# Calculated volume per atom and lattice parameter b for crystals of space group P2/m that contain selenium

The volume per atom and lattice parameter b of 12 crystals of space group P2/m that contain selenium, calculated at the r2SCAN+D3(BJ) level with the unnamed code, are listed in the table. The mean atomic mass is not a calculated result but follows directly from the chemical formula.

| crystal | volume per atom (Å³) | mean atomic mass (u) | b (Å) |
|---|---|---|---|
| HfPtTe2Se2 | 26.7 | 131.12 | 3.84 |
| SnSeS | 24.7 | 76.58 | 3.74 |
| HfPtSe4 | 23.4 | 114.91 | 3.74 |
| ZrTiSe4 | 23.7 | 75.83 | 3.67 |
| Hf3TaSe6S2 | 23.6 | 104.53 | 3.64 |
| TaPtSe4 | 22.7 | 115.32 | 3.64 |
| HfTiSe2S2 | 22.2 | 74.74 | 3.58 |
| NbPtSe2S2 | 21.4 | 85.01 | 3.56 |
| Al4Se3S3 | 20.1 | 44.10 | 3.56 |
| GeSeS | 21.4 | 61.22 | 3.51 |
| TiSeS | 20.5 | 52.97 | 3.46 |
| SiSeS | 19.9 | 46.37 | 3.38 |

In most cases, the volume per atom is larger where the lattice parameter b is larger. One counterexample is found in HfPtSe4, whose lattice parameter b is larger than that of ZrTiSe4 (3.74 Å against 3.67 Å) while its volume per atom is smaller (23.4 Å³ against 23.7 Å³). With 3.84 Å, the lattice parameter b of HfPtTe2Se2 is the largest in the set. The smallest lattice parameter b, 3.38 Å, is calculated for SiSeS. When the crystals are divided according to whether they contain sulfur, mean lattice parameters b of 3.55 Å (for the 8 that do) and 3.72 Å (for the others) are obtained. The series SiSeS 3.38 Å, GeSeS 3.51 Å, SnSeS 3.74 Å shows the lattice parameter b growing at each step as one element is replaced by the next heavier member of its group.